# Mean nearest-neighbour distance and density of crystals of four elements: calculated values

The table below gives the mean nearest-neighbour distance and density of 18 crystals of four elements, calculated with AM05 in VASP 6.6.1. The mean atomic mass follows from the formula alone and was not calculated.

```
crystal      structure  mean nearest-neighbour distance (Å)  mean atomic mass (u)  density (g/cm³)
IrRuSiGe          P4mm                               2.5322                    99             12.3
WMoSi2Ge2           Cm                               2.6180                    80              9.5
HfPbSO2         P4/mmm                               2.3147                    90              8.8
NbAlPb2O6       P4/mmm                               2.0842                    63              8.6
AlNiCuMo          P4mm                               2.5093                    61              8.1
CdPbTeSe           R3m                               2.9567                   132              7.8
Al4Ni3Cu2Ir       P3m1                               2.3925                    60              7.4
V12FeCoNi2        Fm-3                               2.3564                    53              7.2
Ti2TaVSi4         Pmmm                               2.5345                    55              6.5
TiIn2MoO6       P4/mmm                               2.0931                    47              6.4
LaNiPO          P4/nmm                               2.2880                    61              6.3
Sr2NiCuAs2       P-6m2                               2.6546                    75              5.8
NaLiSc2Te4      P4/mmm                               2.8978                    79              5.1
InB2PN2          I-4m2                               1.8171                    33              5.1
LiNbNCl          P-6m2                               2.2345                    37              4.5
AlInAsP           P3m1                               2.4387                    62              4.2
K2VAgSe4          Fddd                               2.6048                    69              3.9
RbSr3AsSe2      P4/mmm                               3.0759                    83              3.8
```

- Crystals with a larger mean nearest-neighbour distance tend, on the whole, to have a higher mean atomic mass as well.
- For Ti2TaVSi4 and HfPbSO2 the tendency is reversed. The mean nearest-neighbour distance is 2.5345 Å for Ti2TaVSi4 and 2.3147 Å for HfPbSO2, while the mean atomic mass is 55 u and 90 u, so that the mean atomic mass of Ti2TaVSi4 is lower despite its larger mean nearest-neighbour distance.
- For IrRuSiGe and Ti2TaVSi4, the mean nearest-neighbour distance hardly differs (2.5322 Å against 2.5345 Å), while the mean atomic mass differs clearly (99 u against 55 u).